### Crystals that contain selenium: band gap, volume per atom and formation energy

Listed in this table are 14 crystals that contain selenium, together with their band gap, volume per atom and formation energy. All values were calculated with PBEsol using GPAW.

```
crystal               band gap (eV)  volume per atom (Å³)  formation energy (eV/atom)
ZrHfSe4 (P2_1/c)                0.0                 24.40                     -1.2032
GaAuSe2 (P-3m1)                 0.0                 20.03                     -0.1308
GaTlTeSe (Cm)                   0.0                 28.68                     -0.2807
CdPbSe2 (R-3m)                  0.2                 25.10                     -0.4983
Ta4GaSe8 (F-43m)                0.0                 21.28                     -0.7788
NaGaSe2 (I-42d)                 1.7                 26.26                     -0.8270
MgCd2HgSe4 (I-42m)              0.6                 27.76                     -0.6383
PtGe3Te2Se2 (C2/m)              0.0                 21.86                     -0.1137
MnInAsSe (R3m)                  0.0                 26.32                     -0.1470
ZnHgTeSe (Pmm2)                 0.0                 28.20                     -0.3390
Mg5HgSe5S (Cm)                  1.6                 25.96                     -1.0789
SrLi2Ta2Se7 (I4/mmm)            0.0                 22.43                     -0.8840
As3Se2S (P-3m1)                 0.0                 19.98                      0.0845
Ga2Sb2Te3Se3 (C2/m)             0.0                 26.82                     -0.2085
```

The values of the band gap and those of the volume per atom vary independently of one another, as far as this table shows. The volume per atom ranges from 19.98 Å³ for As3Se2S to 28.68 Å³ for GaTlTeSe.